Crystals with the bcc structure: volume per atom and density

Below are 7 crystals with the bcc structure. For each one, the table gives volume per atom and density. The values come from HSE06 calculations in the unnamed plane-wave code.

| crystal | volume per atom (Å³) | density (g/cm³) |
|---|---|---|
| Rb | 94.45 | 1.5 |
| Pb | 32.16 | 10.7 |
| Hf | 22.59 | 13.1 |
| Al | 16.83 | 2.7 |
| W | 15.68 | 19.5 |
| In | 27.00 | 7.1 |
| Cs | 122.48 | 1.8 |

The largest volume per atom in the table belongs to Cs. The smallest belongs to W. Sort the crystals by volume per atom. The density then mostly falls along the list. So a larger volume per atom tends to go with a lower density. Pb and Al are one exception. The volume per atom of Pb is larger (32.16 Å³ against 16.83 Å³). But its density is higher (10.7 g/cm³ against 2.7 g/cm³). Why is Pb denser than Al? Its atoms take up more room, but they are heavier: 207.2 u on average, against 27.0 u. Density is mean atomic mass divided by volume per atom. The higher mass more than makes up for the larger volume.